Below are formation energy, mean nearest-neighbour distance and density for 17 crystals that contain antimony. These are calculated values, obtained with PET-OMAD-S in UPET.

| crystal | formation energy (eV/atom) | mean nearest-neighbour distance (Å) | density (g/cm³) |
|---|---|---|---|
| AlSb (Immm) | 0.0492 | 2.801 | 5.52 |
| AlIn4SbAs6 (C222) | -0.1000 | 2.576 | 5.21 |
| GeSb2S4 (I-4m2) | -0.2011 | 2.670 | 4.71 |
| Ga4In4Bi4SbAs3 (R3m) | -0.0265 | 2.656 | 6.49 |
| Au3Bi2Sb (P3m1) | 0.2501 | 2.706 | 11.84 |
| GaIn4Sb4As (R3m) | -0.0902 | 2.715 | 5.64 |
| Al2Ga3Sb5 (R3m) | -0.1207 | 2.649 | 5.03 |
| NaSbS3 (R3c) | -0.3033 | 2.523 | 3.56 |
| Ga5BSb2N4 (P3m1) | -0.2020 | 1.971 | 6.12 |
| AlIn3SbP3 (Pmm2) | -0.2018 | 2.492 | 4.66 |
| TlSbI4 (Cmmm) | -0.5222 | 3.057 | 5.16 |
| Cd3SbP (Pmm2) | 0.0633 | 2.707 | 6.22 |
| Ga2BiSb (R3m) | -0.0269 | 2.670 | 6.50 |
| WSb2 (I4/mcm) | 0.2961 | 2.851 | 11.52 |
| AlGaSbAs (I2_12_12_1) | -0.2313 | 2.513 | 4.75 |
| K2NaSb (P6_3mc) | -0.3816 | 3.273 | 2.44 |
| SrSiSb (R3) | -0.3780 | 2.767 | 4.50 |

The formation energy and the density tend to increase together in this table. The tendency does not hold for AlIn3SbP3 and TlSbI4. Here AlIn3SbP3 has the higher formation energy, -0.2018 eV/atom against -0.5222 eV/atom, but a lower density, 4.66 g/cm³ against 5.16 g/cm³. Another case is AlIn4SbAs6 compared with Ga5BSb2N4. AlIn4SbAs6 has the higher formation energy of the two, -0.1000 eV/atom, while Ga5BSb2N4 has -0.2020 eV/atom. However, the density of AlIn4SbAs6 is 5.21 g/cm³, which is lower than the value for Ga5BSb2N4, 6.12 g/cm³. Of the crystals listed, 3 contain bismuth. Their mean formation energy is 0.0656 eV/atom, against -0.1660 eV/atom for the others. WSb2 has the highest formation energy in the table, at 0.2961 eV/atom. TlSbI4 has the lowest, at -0.5222 eV/atom.

Some of these crystals exist only on paper. Calculations like these cannot show whether all of them can be made.